This page collects 14 crystals of space group P4/mmm together with their elastic constant C13, bulk modulus and elastic constant C33, which we calculated with PBEsol using the unnamed code.

| crystal | C13 (GPa) | bulk modulus (GPa) | C33 (GPa) |
|---|---|---|---|
| Cs2AuPBr6 | 15 | 29 | 33 |
| LaMg7 | 29 | 37 | 50 |
| LiLaIn6 | 40 | 50 | 71 |
| Ti4Al3CoCu8 | 134 | 144 | 177 |
| Ca2Ni2O5 | 83 | 153 | 196 |
| Ti2Al5W | 83 | 131 | 209 |
| AlNiCu2 | 139 | 170 | 226 |
| TiAlCo2 | 146 | 192 | 272 |
| YGaN2 | 105 | 168 | 300 |
| BaNaZr2O6 | 68 | 151 | 320 |
| TiTaGe2 | 43 | 143 | 351 |
| Mn6AlNiC2 | 75 | 199 | 421 |
| Ta2IrW | 200 | 278 | 434 |
| Ti4CN3 | 124 | 293 | 628 |

The bulk modulus and the elastic constant C33 broadly move together here, with a higher bulk modulus typically paired with a higher elastic constant C33. The tendency does not hold for AlNiCu2 and TiTaGe2. Although the bulk modulus of AlNiCu2 is higher (170 GPa against 143 GPa), its elastic constant C33 is lower than that of TiTaGe2 (226 GPa against 351 GPa). Of all the crystals in the table, Ti4CN3 has the highest elastic constant C33 at 628 GPa, while Cs2AuPBr6 has the lowest at 33 GPa.